Calculated volume per atom, formation energy and density across crystals of space group C2/m

This table gives the volume per atom, formation energy and density of 9 crystals of space group C2/m. Every value was computed with PBEsol using VASP 6.6.1.

```json
[
  {"crystal": "La5PN4", "volume per atom (Å³)": 19.901, "formation energy (eV/atom)": -1.36, "density (g/cm³)": 6.52},
  {"crystal": "TiTa2W", "volume per atom (Å³)": 16.702, "formation energy (eV/atom)": -0.01, "density (g/cm³)": 14.75},
  {"crystal": "ZrHf4O10", "volume per atom (Å³)": 10.603, "formation energy (eV/atom)": -3.60, "density (g/cm³)": 10.08},
  {"crystal": "Ta2Nb2Mo2C3", "volume per atom (Å³)": 13.221, "formation energy (eV/atom)": -0.46, "density (g/cm³)": 10.82},
  {"crystal": "Sc4AlN5", "volume per atom (Å³)": 10.662, "formation energy (eV/atom)": -1.89, "density (g/cm³)": 4.31},
  {"crystal": "Cu2PtRh", "volume per atom (Å³)": 13.016, "formation energy (eV/atom)": -0.05, "density (g/cm³)": 13.56},
  {"crystal": "TaNb2P3", "volume per atom (Å³)": 15.739, "formation energy (eV/atom)": -0.67, "density (g/cm³)": 8.08},
  {"crystal": "TaPt2Te2Se4", "volume per atom (Å³)": 23.521, "formation energy (eV/atom)": -0.32, "density (g/cm³)": 8.96},
  {"crystal": "Mg2ZnCdSe4", "volume per atom (Å³)": 20.378, "formation energy (eV/atom)": -0.82, "density (g/cm³)": 5.52}
]
```

Values of formation energy range from -3.60 eV/atom for ZrHf4O10 up to -0.01 eV/atom for TiTa2W. Across the table, density mostly increases along with formation energy, so a higher formation energy tends to mean a higher density. Mg2ZnCdSe4 and ZrHf4O10 run against this tendency: Mg2ZnCdSe4 has the higher formation energy of the two (-0.82 eV/atom against -3.60 eV/atom), yet its density is lower (5.52 g/cm³ against 10.08 g/cm³). Averaged over the 4 crystals that contain tantalum, the formation energy is -0.36 eV/atom. For the rest, it is -1.54 eV/atom.